### Films with (100) faces compared by work function, mean nearest-neighbour distance and surface energy

The table below gives the work function, mean nearest-neighbour distance and surface energy of 10 films with (100) faces, calculated with r2SCAN in the unnamed plane-wave code.

```json
[
  {"crystal": "VWN2(100)", "crystal structure": "Imm2", "film": "9.8 Å", "work function (eV)": 4.56, "mean nearest-neighbour distance (Å)": 2.060, "surface energy (J/m²)": 2.78},
  {"crystal": "Zr2Sb(100)", "crystal structure": "I4/mmm", "film": "8.2 Å", "work function (eV)": 3.70, "mean nearest-neighbour distance (Å)": 2.937, "surface energy (J/m²)": 1.57},
  {"crystal": "CaNiGe(100)", "crystal structure": "P4/nmm", "film": "6.2 Å", "work function (eV)": 3.15, "mean nearest-neighbour distance (Å)": 2.523, "surface energy (J/m²)": 0.95},
  {"crystal": "Nb2V2CN3(100)", "crystal structure": "Imm2", "film": "5.7 Å", "work function (eV)": 4.09, "mean nearest-neighbour distance (Å)": 2.003, "surface energy (J/m²)": 2.99},
  {"crystal": "ReGe2(100)", "crystal structure": "C2/m", "film": "8.0 Å", "work function (eV)": 4.75, "mean nearest-neighbour distance (Å)": 2.520, "surface energy (J/m²)": 1.70},
  {"crystal": "PtSi(100)", "crystal structure": "Pnma", "film": "5.6 Å", "work function (eV)": 5.16, "mean nearest-neighbour distance (Å)": 2.365, "surface energy (J/m²)": 1.60},
  {"crystal": "Ni2B(100)", "crystal structure": "I4/mcm", "film": "5.0 Å", "work function (eV)": 4.35, "mean nearest-neighbour distance (Å)": 1.955, "surface energy (J/m²)": 2.86},
  {"crystal": "Sc3In2N5(100)", "crystal structure": "C2/m", "film": "13.8 Å", "work function (eV)": 5.18, "mean nearest-neighbour distance (Å)": 2.180, "surface energy (J/m²)": 2.61},
  {"crystal": "Nb7Ru(100)", "crystal structure": "I4/mmm", "film": "6.9 Å", "work function (eV)": 4.58, "mean nearest-neighbour distance (Å)": 2.758, "surface energy (J/m²)": 2.47},
  {"crystal": "LaNi2Ge2(100)", "crystal structure": "I4/mmm", "film": "8.3 Å", "work function (eV)": 3.96, "mean nearest-neighbour distance (Å)": 2.449, "surface energy (J/m²)": 1.33}
]
```

If we sort the table by mean nearest-neighbour distance, Zr2Sb(100) comes out on top with 2.937 Å and Ni2B(100) at the bottom with 1.955 Å. A higher surface energy usually goes with a smaller mean nearest-neighbour distance in this table. This is a tendency, and it has exceptions. The tendency does not hold everywhere. Take Nb7Ru(100) and LaNi2Ge2(100): Nb7Ru(100) has the higher surface energy, 2.47 J/m² against 1.33 J/m², but its mean nearest-neighbour distance of 2.758 Å is larger than the 2.449 Å of LaNi2Ge2(100).